**Band gap and electronic permittivity of crystals that contain bromine**

Below, 6 crystals that contain bromine are listed together with their band gap and electronic permittivity. All values were computed in the unnamed code with r2SCAN. Prior to these calculations, all structures were relaxed with PBEsol.

```
crystal,band gap (eV),electronic relative permittivity
Na2Li2AgBr2Cl3 (Imm2),3.63,3.1
Li4AgBr2Cl3 (Immm),3.59,3.3
Na2BrF (R-3m),3.75,2.4
Ca2BrF3 (R3m),5.28,2.6
Na4AgBr2Cl3 (Immm),3.41,2.9
Ca4BrClF6 (Pm),5.70,2.5
```

Band gap and electronic permittivity are negatively correlated in this set: crystals whose band gap is larger mostly have a lower electronic permittivity. Na2Li2AgBr2Cl3 and Na4AgBr2Cl3 run counter to this tendency. With 3.63 eV, Na2Li2AgBr2Cl3 has a larger band gap than Na4AgBr2Cl3 with 3.41 eV, but a higher electronic permittivity: 3.1 compared with 2.9. Ca4BrClF6 and Na4AgBr2Cl3 mark the two ends of the band gap range, at 5.70 eV and 3.41 eV respectively. The mean band gap is 4.91 eV for the 3 crystals that contain fluorine and 3.54 eV for all other crystals in the table.